UPET was used with PET-MAD-S 1.6 to calculate defect formation energy, outward shift of the neighbours and maximum shift of a host atom. The calculations cover 7 calcium vacancies. The table below gives the results.

| crystal | crystal structure | defect | defect formation energy (eV) | mean outward shift of neighbours (Å) | max. shift of a host atom (Å) |
|---|---|---|---|---|---|
| CaRuN2 | R3m | Ca vacancy, cell of 27 atoms | 2.65 | -0.1 | 0.33 |
| CaCuP | P6_3/mmc | Ca vacancy, cell of 23 atoms | 3.81 | 0.0 | 0.07 |
| Ca2Al7Cu | P4mm | Ca vacancy (next to 12 Al and 4 Cu), cell of 39 atoms | 3.12 | 0.0 | 0.10 |
| CaAl2 | cubic Laves | Ca vacancy, cell of 23 atoms | 1.15 | 0.0 | 0.17 |
| CaGa2P2 | P6_3/mmc | Ca vacancy, cell of 29 atoms | 3.40 | 0.0 | 0.06 |
| CaIn2 | P6_3/mmc | Ca vacancy, cell of 35 atoms | 0.17 | -0.1 | 0.12 |
| Ca3Zn2Cu2P4 | P-3m1 | Ca vacancy (next to 6 Cu and 6 P), cell of 32 atoms | 3.85 | 0.0 | 0.06 |

Crystals with a larger maximum shift of a host atom mostly have a lower defect formation energy. The tendency does not hold for every pair. For the Ca vacancy in CaRuN2, the maximum shift of a host atom is larger than for the Ca vacancy in CaIn2 (0.33 Å and 0.12 Å), but the defect formation energy is higher (2.65 eV and 0.17 eV). Averaged over the 3 crystals that contain phosphorus, the defect formation energy is 3.69 eV. Averaged over the others, it is 1.77 eV. The workflow treats the defects as neutral. The reference for exchanged atoms is the pure elements.